## Density, formation energy and mean nearest-neighbour distance of crystals of space group F222

The following table covers 10 crystals of space group F222. Their density, formation energy and mean nearest-neighbour distance are not measured values but results of PBE calculations that I carried out with VASP. The column of mean atomic masses is derived from the formulas alone.

| crystal | density (g/cm³) | formation energy (eV/atom) | mean atomic mass (u) | mean nearest-neighbour distance (Å) |
|---|---|---|---|---|
| HfWSi4 | 8.8 | -0.356 | 79.1 | 2.5499 |
| HfCoNiSi2 | 8.7 | -0.744 | 70.5 | 2.3690 |
| Cd2NiAuPb2 | 11.0 | 0.020 | 149.1 | 2.8831 |
| TiNiSi4 | 4.5 | -0.196 | 36.5 | 2.5395 |
| TaNiSi4 | 7.0 | -0.073 | 58.7 | 2.5922 |
| TiNbGe4 | 7.3 | -0.373 | 71.9 | 2.6512 |
| ZrWSi4 | 7.1 | -0.379 | 64.6 | 2.5589 |
| TiMoSi4 | 5.1 | -0.504 | 42.7 | 2.5170 |
| ScTaGe4 | 8.3 | -0.333 | 86.1 | 2.6976 |
| TiWSi4 | 6.9 | -0.425 | 57.3 | 2.5151 |

At 2.8831 Å, the mean nearest-neighbour distance of Cd2NiAuPb2 is the largest in the set. The smallest mean nearest-neighbour distance belongs to HfCoNiSi2, with 2.3690 Å. As a tendency, the formation energy and the mean nearest-neighbour distance rise together: the crystals whose formation energy is higher are mostly those whose mean nearest-neighbour distance is larger. Compared with TiNbGe4, TiNiSi4 has a higher formation energy, -0.196 eV/atom against -0.373 eV/atom. Its mean nearest-neighbour distance, however, is smaller: 2.5395 Å for TiNiSi4 and 2.6512 Å for TiNbGe4. For TiWSi4 2.5151 Å, ZrWSi4 2.5589 Å, HfWSi4 2.5499 Å, which varies only one element down a group of the periodic table, the mean nearest-neighbour distance changes direction along the way.